### Table of degree of spin polarisation near the Fermi level, density of states near the Fermi level and net spin moment per atom for crystals that contain nickel

The 14 crystals that contain nickel in the table are listed with their degree of spin polarisation near the Fermi level, density of states near the Fermi level and net spin moment per atom. These were obtained from calculations with PBE in SIESTA. The geometries come from an earlier relaxation with PBEsol. The column of mean atomic mass is derived from the formula and is not a result of the calculations.

| crystal | structure | degree of spin polarisation (%) | mean atomic mass (u) | DOS within 0.2 eV of the Fermi level (states/eV per atom) | net moment per atom (μB) |
|---|---|---|---|---|---|
| Co3NiSi2 | Amm2 | 33.5 | 49 | 0.91 | 0.249 |
| Mn3Ni3AsP2 | P-6 | 51.8 | 53 | 0.65 | 0.793 |
| Fe5Ni2 | C2/m | 35.9 | 57 | 0.91 | 1.926 |
| Al5CoNi2CuIr | Pm | 0.4 | 57 | 0.36 | 0.026 |
| Mn2CoNi5 | Pmmm | 19.9 | 58 | 1.10 | 1.196 |
| Co3Ni3Cu2 | P-4m2 | 74.9 | 60 | 1.29 | 0.838 |
| Co5Ni4Pd | P3m1 | 68.2 | 64 | 1.00 | 1.156 |
| MnCoNiPd | Pmm2 | 48.8 | 70 | 0.73 | 1.571 |
| Fe3Ni4Pt | R-3m | 68.5 | 75 | 0.96 | 1.369 |
| MnNi6Pt | P4/mmm | 41.4 | 75 | 1.43 | 0.900 |
| Co2NiRu3 | P-3m1 | 4.8 | 80 | 1.30 | 0.507 |
| Fe2NiPt | I4/mmm | 45.6 | 91 | 0.58 | 1.635 |
| CoNiPt | P4/nmm | 67.0 | 104 | 1.20 | 0.910 |
| Ni3Au2 | R-3m | 71.7 | 114 | 1.33 | 0.336 |

No clear connection between the density of states near the Fermi level and the net spin moment per atom can be seen here.